# Point defects in crystals that contain bismuth, computed outward shift of the neighbours, maximum atomic spin moment, defect formation energy and maximum shift of a host atom

Calculations with PBE in VASP 6.6.1 gave outward shift of the neighbours, maximum atomic spin moment, defect formation energy and maximum shift of a host atom for 7 point defects in crystals that contain bismuth. The results are listed below.

```json
[
  {"crystal": "AlFe2BiO6", "crystal structure": "R3", "defect": "Al-on-Fe antisite (site 1 of 2), cell of 40 atoms", "mean outward shift of neighbours (Å)": -0.09, "max. spin moment of an atom (μB)": 3.781, "defect formation energy (eV)": -4.1, "max. shift of a host atom (Å)": 0.176},
  {"crystal": "NaBiTeSe", "crystal structure": "R3m", "defect": "Bi-on-Te antisite, cell of 28 atoms", "mean outward shift of neighbours (Å)": 0.04, "max. spin moment of an atom (μB)": 0.196, "defect formation energy (eV)": 1.7, "max. shift of a host atom (Å)": 0.151},
  {"crystal": "ScFeBi2O6", "crystal structure": "R3", "defect": "Bi vacancy (site 2 of 2), cell of 29 atoms", "mean outward shift of neighbours (Å)": 0.20, "max. spin moment of an atom (μB)": 3.890, "defect formation energy (eV)": 3.7, "max. shift of a host atom (Å)": 0.288},
  {"crystal": "AlFeBi2O6", "crystal structure": "R3", "defect": "Bi vacancy (site 1 of 2), cell of 29 atoms", "mean outward shift of neighbours (Å)": 0.14, "max. spin moment of an atom (μB)": 3.913, "defect formation energy (eV)": 4.2, "max. shift of a host atom (Å)": 0.354},
  {"crystal": "Zr4Co4BiSb3", "crystal structure": "P-43m", "defect": "Zr-on-Co antisite, cell of 24 atoms", "mean outward shift of neighbours (Å)": 0.14, "max. spin moment of an atom (μB)": 1.163, "defect formation energy (eV)": 5.8, "max. shift of a host atom (Å)": 0.189},
  {"crystal": "ScFe2BiO6", "crystal structure": "R3", "defect": "Bi-on-Sc antisite, cell of 40 atoms", "mean outward shift of neighbours (Å)": 0.15, "max. spin moment of an atom (μB)": 3.708, "defect formation energy (eV)": 5.8, "max. shift of a host atom (Å)": 0.284},
  {"crystal": "Li2BiAsO6", "crystal structure": "R3", "defect": "Li-on-As antisite, cell of 40 atoms", "mean outward shift of neighbours (Å)": 0.09, "max. spin moment of an atom (μB)": 0.549, "defect formation energy (eV)": 6.5, "max. shift of a host atom (Å)": 0.374}
]
```

The defect formation energy is highest for the Li-on-As antisite in Li2BiAsO6 (6.5 eV) and lowest for the Al-on-Fe antisite in AlFe2BiO6 (-4.1 eV). Crystals with a higher defect formation energy mostly have a larger maximum shift of a host atom as well. The Zr-on-Co antisite in Zr4Co4BiSb3 does not follow this. Its defect formation energy is higher than that of the Bi vacancy in ScFeBi2O6, 5.8 eV against 3.7 eV. Yet its maximum shift of a host atom is smaller: 0.189 Å against 0.288 Å. We consider neutral defects only. The reference for exchanged atoms is the pure elements.